Calculated band gaps for crystals of space group R3m

The table below gives the band gaps of 12 crystals of space group R3m, calculated with PBE in ABINIT. Keep in mind that the structures were not relaxed with the same method: the relaxation was done with PBEsol. One column is not a result of the calculations at all: the mean atomic mass is given by the formula.

| crystal | band gap (eV) | mean atomic mass (u) |
|---|---|---|
| B2PN | 0.227 | 16.7 |
| AlBPN | 0.774 | 20.7 |
| MgZnO2 | 1.761 | 30.4 |
| AlBAsN | 0.292 | 31.7 |
| ScAl2InN4 | 1.597 | 33.7 |
| ZrGe2N4 | 0.987 | 41.8 |
| AlBSbN | 0.000 | 43.4 |
| MnInCl3 | 1.044 | 55.2 |
| ZrTaNbVC4 | 0.000 | 58.0 |
| GaAlAs2 | 0.831 | 61.6 |
| HfTaCN | 0.000 | 96.4 |
| RbLuAsI | 1.994 | 115.6 |

Consider AlBPN 0.774 eV, AlBAsN 0.292 eV, AlBSbN 0.000 eV. One element is replaced by the next one down its group each time, and each time the band gap goes down. For this set of crystals, mean atomic mass and band gap appear to be unrelated.